The data set covers 11 crystals that contain tantalum. Their mean nearest-neighbour distance, formation energy and density are computed values, from PBE calculations run in SIESTA 5.4.2. Please note that the mean atomic mass is fixed by the formula alone and is not one of the calculated quantities.

| crystal | structure | mean nearest-neighbour distance (Å) | mean atomic mass (u) | formation energy (eV/atom) | density (g/cm³) |
|---|---|---|---|---|---|
| TaAlO4 | I-4m2 | 1.9555 | 45.32 | −2.89 | 6.394 |
| TaMo3 | Cmmm | 2.7335 | 117.20 | −0.07 | 11.867 |
| Ta7Nb | Im-3m | 2.8739 | 169.94 | 0.01 | 15.444 |
| Ta3Nb3Sn2 | R32 | 2.7428 | 132.37 | −0.08 | 11.601 |
| TaNb4C2N3 | Pm | 2.2400 | 61.86 | −0.96 | 9.174 |
| Ta3Nb2VN6 | P31m | 2.0510 | 71.97 | −1.35 | 10.553 |
| Ta2MoN3 | R32 | 2.2136 | 83.31 | −1.08 | 12.898 |
| TaGe2 | Pnma | 2.6700 | 108.74 | −0.11 | 10.363 |
| Ba2ScTaO6 | Fm-3m | 2.2119 | 59.66 | −3.31 | 6.921 |
| TaNbP2O10 | Pm | 1.6677 | 35.41 | −2.18 | 4.386 |
| TaAl | P-3m1 | 2.8320 | 103.97 | −0.01 | 9.920 |

- The largest mean nearest-neighbour distance in the table belongs to Ta7Nb (2.8739 Å), and the smallest to TaNbP2O10 (1.6677 Å).
- Crystals with a larger mean nearest-neighbour distance generally also have a higher formation energy, although the pattern is not without exceptions.
- One counter-example is Ba2ScTaO6, whose mean nearest-neighbour distance of 2.2119 Å is larger than the 1.6677 Å of TaNbP2O10. Even so, its formation energy is lower, at −3.31 eV/atom compared with −2.18 eV/atom.
- For TaNb4C2N3 and Ba2ScTaO6, the mean nearest-neighbour distance is much the same, 2.2400 Å as against 2.2119 Å. The formation energy is not: −0.96 eV/atom for TaNb4C2N3 and −3.31 eV/atom for Ba2ScTaO6.

As is usual with PBE, the calculated volumes are likely to be a little larger than measured ones, and the densities correspondingly a little low.